### Maximum atomic spin moment and formation energy of crystals that contain ruthenium

We calculated the maximum atomic spin moment and formation energy of 14 crystals that contain ruthenium. The method was PBEsol, and the runs were done in VASP 6.6.1. The mean atomic mass is not a calculated result. It follows directly from the formula. Whether all of these crystals can be made is a separate question. Calculations like these do not answer it. Some of the crystals exist only on paper.

| crystal | structure | max. spin moment of an atom (μB) | mean atomic mass (u) | formation energy (eV/atom) |
|---|---|---|---|---|
| CoRu2Sn | P4_2/mmc | 1.9 | 94.95 | 0.21 |
| CoRu | NiAs type | 1.1 | 80.00 | 0.19 |
| CoCu2Ru | P3m1 | 1.1 | 71.77 | 0.17 |
| CoPdPtRu | Pmmm | 1.6 | 115.38 | 0.16 |
| Ta4CoRuMo2 | R-3m | 1.0 | 134.46 | -0.24 |
| Co4PtRu2Si2Ge2 | P3m1 | 1.0 | 75.85 | -0.28 |
| CrCoRuSi | F-43m | 1.9 | 60.02 | -0.33 |
| Al6CoNiRu4 | Cmmm | 0.3 | 56.98 | -0.67 |
| Li3PdRu3O8 | R-3m | 0.9 | 37.23 | -1.15 |
| SrRu2PbO6 | I-42m | 1.0 | 59.30 | -1.48 |
| ZrRuPb2O6 | I4mm | 1.4 | 70.27 | -1.81 |
| SrCaZrRuO6 | I-4 | 1.4 | 41.60 | -2.64 |
| Sr3Ti2RuO9 | P-3m1 | 1.3 | 40.24 | -2.84 |
| Sr3Zr2RuO9 | P-3m1 | 1.4 | 46.02 | -2.89 |

CoRu2Sn has the highest formation energy here, 0.21 eV/atom. Sr3Zr2RuO9 has the lowest, -2.89 eV/atom. Now compare the mean atomic mass with the formation energy. Crystals whose mean atomic mass is higher mostly have a higher formation energy too. This is a tendency, not a strict rule. Not every pair follows this. For Ta4CoRuMo2, the mean atomic mass is 134.46 u, above the 80.00 u of CoRu. But the formation energy of Ta4CoRuMo2 is -0.24 eV/atom, which is lower than the 0.19 eV/atom of CoRu. 4 of the crystals contain strontium. Their average formation energy comes to -2.46 eV/atom. The other crystals average -0.38 eV/atom.